SIESTA calculations at the optB88-vdW level gave the band gaps of 15 crystals that contain gallium shown in the table. The crystal structures had been relaxed with r2SCAN before these calculations. Unlike the other columns, the mean atomic mass is not calculated but taken from the formula.

```
crystal            mean atomic mass (u)  band gap (eV)
GaCuRe2 (P4/mmm)                 126.42          0.000
AlGa4As5 (Imm2)                   68.05          0.736
GaAlP2 (R3m)                      39.66          1.564
GaAgRe2 (P4/mmm)                 137.50          0.000
La2Ga8Co (P4/mmm)                 81.32          0.000
GaAg6Sb (Pmm2)                   104.84          0.000
GaAuRe2 (P4/mmm)                 159.78          0.000
AlGaSbP (P222_1)                  62.36          0.481
AlGaSbP (I-4m2)                   62.36          0.408
TaGaO4 (C2/m)                     52.44          4.150
Al2Ga2SbN3 (Amm2)                 44.65          0.000
Ga2Se3 (C2/m)                     75.27          0.000
AlGa2Sb3 (Imm2)                   88.62          0.383
ScGaO3 (P6_3/mmc)                 32.54          2.815
GaP (zinc blende)                 50.35          1.630
```

There is a tendency for the mean atomic mass to be lower in crystals whose band gap is larger. AlGa4As5 has a larger band gap than Al2Ga2SbN3 (0.736 eV against 0.000 eV), but its mean atomic mass is higher (68.05 u against 44.65 u).